Point defects in crystals that contain tin: distance to the site's neighbours and change in volume per atom

For 6 point defects in crystals that contain tin, we calculated distance to the site's neighbours and change in volume per atom with vdW-DF3-opt2 in Quantum ESPRESSO. The results are in the table.

```json
[
  {"crystal": "SnO2", "crystal structure": "rutile", "defect": "25% Au", "mean distance to neighbours (Å)": 2.089, "change in volume (%)": 1.0},
  {"crystal": "IrSn2", "crystal structure": "fluorite", "defect": "In-doped, cell of 24 atoms", "mean distance to neighbours (Å)": 2.798, "change in volume (%)": -0.2},
  {"crystal": "CdSnAs2", "crystal structure": "I-42d", "defect": "In-doped, cell of 32 atoms", "mean distance to neighbours (Å)": 2.691, "change in volume (%)": 0.8},
  {"crystal": "CaSnO3", "crystal structure": "R-3", "defect": "Pb-doped, cell of 40 atoms", "mean distance to neighbours (Å)": 2.205, "change in volume (%)": 1.0},
  {"crystal": "Cd2Sn2Sb3P", "crystal structure": "C2", "defect": "25% Bi", "mean distance to neighbours (Å)": 3.017, "change in volume (%)": 0.4},
  {"crystal": "HfPtSn2S8", "crystal structure": "P3m1", "defect": "Se-doped, cell of 36 atoms", "mean distance to neighbours (Å)": 2.689, "change in volume (%)": 0.6}
]
```

Crystals with a larger change in volume per atom mostly have a smaller distance to the site's neighbours. The trend fails for In-doped CdSnAs2 and Se-doped HfPtSn2S8. In-doped CdSnAs2 has the larger change in volume per atom of the two, 0.8 % against 0.6 %. Still, its distance to the site's neighbours is larger, at 2.691 Å against 2.689 Å.